Crystals that contain sulfur: calculated volume per atom and maximum atomic spin moment

The following table gives calculated volume per atom and maximum atomic spin moment for 6 crystals that contain sulfur. The calculations used PBE and were carried out in VASP 6.6.1.

| crystal | volume per atom (Å³) | max. spin moment of an atom (μB) |
|---|---|---|
| Mn4Te2SeS (R3m) | 27.83 | 4.385 |
| NaNdS2 (R-3m) | 24.37 | 2.921 |
| MnCu2SnSe2S2 (Fmm2) | 22.37 | 4.114 |
| ScIn3Fe2S8 (R-3m) | 21.46 | 3.271 |
| VTl2CS (P-6m2) | 20.52 | 1.069 |
| ScCr2CuS4 (P4/mmm) | 16.60 | 1.068 |

Sorting by volume per atom and by maximum atomic spin moment gives broadly similar orders, since crystals with a larger volume per atom tend to have a larger maximum atomic spin moment. NaNdS2 and MnCu2SnSe2S2 go against this tendency. The volume per atom of NaNdS2 (24.37 Å³) is larger than that of MnCu2SnSe2S2 (22.37 Å³), yet its maximum atomic spin moment (2.921 μB) is smaller than the maximum atomic spin moment of MnCu2SnSe2S2 (4.114 μB). The volume per atom spans a range from 16.60 Å³ for ScCr2CuS4 up to 27.83 Å³ for Mn4Te2SeS.

Volumes from PBE tend to be slightly larger than measured ones, which makes the densities slightly too low. The calculations cover structures regardless of whether they can be made. Some of these crystals exist only on paper.